The values of formation energies shown here for 7 crystals of space group Cmmm that contain molybdenum were obtained from calculations with RPA@r2SCAN, run in VASP 6.6.1. Structural relaxation was carried out in advance with r2SCAN, and the values were calculated for those structures. The mean atomic mass in the table comes from the formula of each crystal rather than from the calculations.

```
crystal	formation energy (eV/atom)	mean atomic mass (u)
AlMoO4	-2.4872	31.15
InMoO4	-1.8524	45.79
VMoGe4	-0.1293	72.90
AlMo	-0.1273	61.47
NbMo	-0.0777	94.43
VMo	-0.0772	73.45
Mo2SiGe	0.1071	73.15
```

As a rule, though not without exceptions, the mean atomic mass is higher for crystals whose formation energy is higher. The tendency does not hold for Mo2SiGe and NbMo. Although the formation energy of Mo2SiGe is higher (0.1071 eV/atom compared with -0.0777 eV/atom), its mean atomic mass of 73.15 u is lower than the 94.43 u of NbMo. Among these crystals, Mo2SiGe has the highest formation energy, 0.1071 eV/atom, and AlMoO4 has the lowest, -2.4872 eV/atom.